Here we compare 14 point defects in crystals that contain nitrogen by their distance to the site's neighbours and maximum gap near the Fermi level. All values come from calculations with PBE+D3(BJ) in VASP 6.6.1.

```
crystal,crystal structure,defect,mean distance to neighbours (Å),max. gap near the Fermi level (eV)
LiH2N,P4_2/ncm,6.25% Mn,2.310,1.2
Si3N4,P6_3/m,6.25% C,1.812,2.6
Ge3N4,P6_3/m,"O-doped, cell of 28 atoms",1.947,1.3
AlN,rock salt,"S-doped, cell of 32 atoms",2.224,3.3
AlBN2,Cm,"Mg-doped, cell of 36 atoms",2.012,2.8
Ge5SnN8,R-3m,"S-doped, cell of 28 atoms",2.337,0.8
ZnSiN2,R3m,"Al-doped, +0.8% biaxial strain in the (0001) plane, cell of 28 atoms",1.868,1.0
ScB3N4,Imm2,8.33% Si,1.694,0.3
InAlN2,P3m1,"S-doped, cell of 48 atoms",2.404,0.8
Ti2BrN2Cl,R3m,"Se-doped, cell of 24 atoms",2.813,0.5
AsPN2F4,Cm,"O-doped, cell of 24 atoms",1.840,2.6
AlBPN,P-6m2,"12.5% Ti, +1.5% biaxial strain in the (0001) plane",1.900,0.5
BN,I-4m2,"12.5% Si, −2% biaxial strain in the (001) plane",1.671,3.4
GaB3P2N2,Cm,"S-doped, cell of 32 atoms",1.902,0.5
```

The maximum gap near the Fermi level ranges from 0.3 eV for ScB3N4 with 8.33% Si to 3.4 eV for BN with 12.5% Si. The data give no clear link between the maximum gap near the Fermi level and the distance to the site's neighbours. A similar distance to the site's neighbours, 1.694 Å for ScB3N4 with 8.33% Si and 1.671 Å for BN with 12.5% Si, does not bring a similar maximum gap near the Fermi level. The values are 0.3 eV and 3.4 eV.